For 6 crystals of two elements, band gaps were calculated with HSE06@PBE in GPAW and are given in the table. The structures used here came from an earlier relaxation with PBE. Unlike the other columns, the mean atomic mass followed directly from the formula.

```
crystal    structure  band gap (eV)  mean atomic mass (u)
SnO2             R32            3.7                    50
Li3Sb       P6_3/mmc            1.0                    36
Si3Ge           Imm2            0.8                    39
TlF      zinc blende            4.3                   112
Si4Sn             Cm            0.8                    46
AgBr     zinc blende            2.4                    94
```

In most pairs of crystals, the one with the higher mean atomic mass also had the larger band gap. The comparison of Si4Sn with Li3Sb ran the other way. With 46 u against 36 u, Si4Sn had the higher mean atomic mass, yet its band gap of 0.8 eV was smaller than the 1.0 eV of Li3Sb.